This table gives defect formation energy, outward shift of the neighbours and maximum shift of a host atom for 13 point defects in crystals that contain tellurium. None of these values are measured. They come from PET-OMat-S+D3(BJ) calculations carried out in UPET.

| crystal | crystal structure | defect | defect formation energy (eV) | mean outward shift of neighbours (Å) | max. shift of a host atom (Å) |
|---|---|---|---|---|---|
| Mo2TeSe3 | P3m1 | Te vacancy, cell of 23 atoms | 2.54 | -0.01 | 0.03 |
| Sb4AsTe4Br | – | Sb vacancy (site 4 of 4), sheet, cell of 19 atoms | 1.01 | -0.39 | 2.13 |
| Ga2TeS | P-6m2 | Te-on-S antisite, +1.5% biaxial strain in the (0001) plane, cell of 32 atoms | 0.49 | 0.12 | 0.12 |
| Ga2In2TeSe3 | P3m1 | Ga vacancy (site 2 of 2), −3% biaxial strain in the (0001) plane, cell of 31 atoms | 1.88 | -0.59 | 1.24 |
| Bi2TeSe2 | R-3m | Se vacancy, cell of 34 atoms | 1.69 | -0.02 | 0.13 |
| CuAgHgSnTe4 | I-4 | Sn vacancy, cell of 31 atoms | 1.98 | -0.44 | 0.49 |
| ReTeS | F-43m | Te vacancy, cell of 23 atoms | 3.31 | 0.05 | 0.08 |
| Li2GeTeO6 | R3 | Te vacancy, cell of 39 atoms | 12.15 | 0.18 | 0.43 |
| Ga2TeS2 | I4_1md | Ga-on-Te antisite, cell of 30 atoms | 1.92 | -0.05 | 0.07 |
| GaTlGe2Te2 | R3m | Ge-on-Tl antisite, cell of 24 atoms | -0.13 | -0.16 | 0.20 |
| MgZnCd3Te5 | R3m | Te vacancy (next to 3 Cd and 1 Mg), cell of 29 atoms | 2.56 | -0.39 | 0.84 |
| Zn3Cd3Te5Se | P3m1 | Te vacancy (site 4 of 5), cell of 35 atoms | 2.01 | -0.72 | 0.95 |
| Bi3Te2Se | P3m1 | Bi-on-Se antisite (3-fold site), cell of 36 atoms | 0.73 | 0.03 | 0.13 |

The outward shift of the neighbours ranges from -0.72 Å for the Te vacancy in Zn3Cd3Te5Se to 0.18 Å for the Te vacancy in Li2GeTeO6. The maximum shift of a host atom and the outward shift of the neighbours tend to move in opposite directions here: a larger maximum shift of a host atom usually comes with a smaller outward shift of the neighbours. The trend does not hold for the Te vacancy in Li2GeTeO6 and the Ga-on-Te antisite in Ga2TeS2. The maximum shift of a host atom is 0.43 Å for the Te vacancy in Li2GeTeO6 and 0.07 Å for the Ga-on-Te antisite in Ga2TeS2, while the outward shift of the neighbours is 0.18 Å and -0.05 Å respectively, so the outward shift of the neighbours of the Te vacancy in Li2GeTeO6 is larger. The mean outward shift of the neighbours is 0.04 Å for the 3 crystals that contain sulfur and -0.25 Å for all others.

The defects are neutral, and their energies are for atoms exchanged with the pure elements.